This table lists the distance to the site's neighbours and change in volume per atom of 14 point defects in crystals that contain zinc, calculated with PBEsol in VASP 6.6.1.

```
crystal     crystal structure                                                               defect  mean distance to neighbours (Å)  change in volume (%)
Mg2Zn3O5                 Imm2                                           Fe-doped, cell of 30 atoms                           1.9575                   0.3
Mg2ZnO3                  Immm                                            H-doped, cell of 30 atoms                           2.2102                   2.3
ZnCd2Te3                I-4m2                                           Ga-doped, cell of 30 atoms                           2.7811                   1.4
ZnCdSeS                  P3m1                                            P-doped, cell of 36 atoms                           2.4228                   0.0
Zn2Cd3Te5                 R3m                                           Ga-doped, cell of 30 atoms                           2.7257                  -0.2
ZnAl2O4                  Cmcm                                           In-doped, cell of 42 atoms                           2.2553                   3.0
Zn2CdHgS4                P3m1                     25% As, +2.4% biaxial strain in the (0001) plane                           2.5066                   3.0
ZnS                    P6_3mc                                                             6.25% Sb                           2.6738                   3.2
Mg3Zn5S8                   Pm                                           Cd-doped, cell of 32 atoms                           2.5002                   1.6
MgZnO2                   R-3m  N-doped, +2.4% biaxial strain in the (0001) plane, cell of 28 atoms                           2.1351                  -0.2
ZnSnO3                    R-3                                           Cd-doped, cell of 40 atoms                           2.2853                   1.8
Cu2ZnSnSe4              I-42m                                                             12.5% Pt                           2.4464                   0.9
MgZn2Te3                 P3m1                                           Sb-doped, cell of 24 atoms                           3.0352                   2.4
MnZn                CsCl type                                                             12.5% Ni                           2.4991                  -1.5
```

The change in volume per atom ranges from -1.5 % for MnZn with 12.5% Ni to 3.2 % for ZnS with 6.25% Sb. The distance to the site's neighbours does not follow the change in volume per atom in any evident way within this set.